For 8 films that contain oxygen, the table gives the ionisation energy, minimum direct gap and electron affinity, all calculated in GPAW at the RPBE+D3 level. The crystal structures were relaxed with PBE before these calculations.

```
crystal         crystal structure                     film  ionisation energy (eV)  minimum direct gap (eV)  electron affinity (eV)
SiO2(0001)                 P3_221                    5.5 Å                    8.18                     3.63                   4.616
Ga2O3(100)                      –  12 Å, Ga at the surface                    6.87                     2.09                   4.782
AlGa3O6(100)                    –  12 Å, Al at the surface                    6.61                     2.45                   4.158
Ga3InO6(100)                    –  12 Å, In at the surface                    6.58                     2.10                   4.473
ZnBeO2(110)                 I-42d                    9.1 Å                    6.15                     2.81                   3.453
Zn3CdO4(11-20)               P3m1                    8.4 Å                    5.73                     1.03                   4.700
CdO(110)              zinc blende                    7.3 Å                    5.56                     0.72                   4.845
MgZnO2(10-10)                R-3m                    5.3 Å                    4.74                     1.16                   3.584
```

- There is a general tendency here: the minimum direct gap is mostly larger where the ionisation energy is higher.
- Ga2O3(100) doesn't follow this tendency: its ionisation energy is higher than that of ZnBeO2(110) (6.87 eV against 6.15 eV), yet its minimum direct gap is smaller (2.09 eV against 2.81 eV).
- Among these, SiO2(0001) has the largest minimum direct gap (3.63 eV) and CdO(110) has the smallest minimum direct gap (0.72 eV).